The table lists band gap, Poisson's ratio and transverse speed of sound for 11 crystals that contain oxygen. We compute every value with PBEsol, running the unnamed code. PBEsol tends to give band gaps that are smaller than measured.

| crystal | structure | band gap (eV) | Poisson's ratio | transverse speed of sound (km/s) |
|---|---|---|---|---|
| BaGe2PbO6 | P4/mmm | 0.00 | 0.22 | 3.7 |
| HfVSn2O8 | Immm | 0.00 | 0.31 | 3.6 |
| Ba2TaRuO6 | Fm-3m | 0.00 | 0.28 | 3.4 |
| Cs4AgAu3O4 | Fmm2 | 1.25 | 0.33 | 1.2 |
| Cs2AgAuO2 | Fmmm | 1.32 | 0.33 | 1.2 |
| Sr2SiGeO6 | Fm-3m | 1.35 | 0.21 | 4.9 |
| TiSiO4 | I-4m2 | 2.15 | 0.31 | 4.9 |
| HfTiO4 | I4_1md | 2.41 | 0.30 | 3.8 |
| Mg3Zn2O5 | C2/m | 2.73 | 0.26 | 4.4 |
| LuGaO3 | P6_3cm | 2.75 | 0.30 | 3.1 |
| SrCaO4 | C2/m | 2.95 | 0.31 | 3.0 |

Knowing the transverse speed of sound of a crystal here tells us little about its band gap.